Calculated with MACE-MPA-0 in MACE: density, mean nearest-neighbour distance and formation energy of 11 crystals that contain silicon.

```
crystal,structure,density (g/cm³),mean nearest-neighbour distance (Å),formation energy (eV/atom)
Ca3SiSe,P3m1,2.6,2.962,-0.842
YMn6SiGe2Sn3,P-6m2,7.5,2.641,-0.259
ZrTi3Si4,Pmm2,4.6,2.613,-0.539
SiSn,R-3m,4.5,2.551,0.163
Co2Pd2SiGe,P-6m2,9.1,2.450,-0.205
CoPtSi,P6_3/mmc,12.3,2.427,-0.415
SiSb12O20,I23,5.9,1.969,-1.563
Zr2SiSnO8,I-4m2,5.0,1.863,-2.819
ZnSiO3,R32,5.1,1.852,-2.165
SiGeO4,P2_12_12,5.2,1.823,-2.218
YTaSiGeO8,I-4m2,5.8,1.790,-2.807
```

Of all entries, SiSn shows the highest formation energy (0.163 eV/atom) and Zr2SiSnO8 the lowest (-2.819 eV/atom). Sorting by formation energy brings out a trend. A higher formation energy generally means a larger mean nearest-neighbour distance. Co2Pd2SiGe and Ca3SiSe go against this. Co2Pd2SiGe has the higher formation energy (-0.205 eV/atom against -0.842 eV/atom), yet its mean nearest-neighbour distance is smaller: 2.450 Å against 2.962 Å. Of the crystals listed, 5 contain oxygen. For them the formation energy averages -2.314 eV/atom. The remaining crystals average -0.349 eV/atom.